This table holds lattice parameter a and density of states near the Fermi level of 10 crystals of the CsCl type. Each value is a PBEsol result from VASP.

```
crystal  a (Å)  DOS within 0.2 eV of the Fermi level (states/eV per atom)
LiSc      3.45                                                      1.447
ZrIn      3.50                                                      1.304
HfPb      3.56                                                      1.216
LaTe      3.87                                                      0.962
ZnIr      3.00                                                      0.907
LuZn      3.43                                                      0.855
SnPb      3.83                                                      0.595
GaBi      3.66                                                      0.558
LuPd      3.39                                                      0.537
AgSn      3.49                                                      0.356
```

The density of states near the Fermi level ranges from 0.356 states/eV per atom for AgSn to 1.447 states/eV per atom for LiSc. Sorting by lattice parameter a does not bring out any clear order in density of states near the Fermi level. Nearly equal lattice parameter a (3.50 Å for ZrIn, 3.49 Å for AgSn) comes here with clearly different density of states near the Fermi level, 1.304 states/eV per atom against 0.356 states/eV per atom.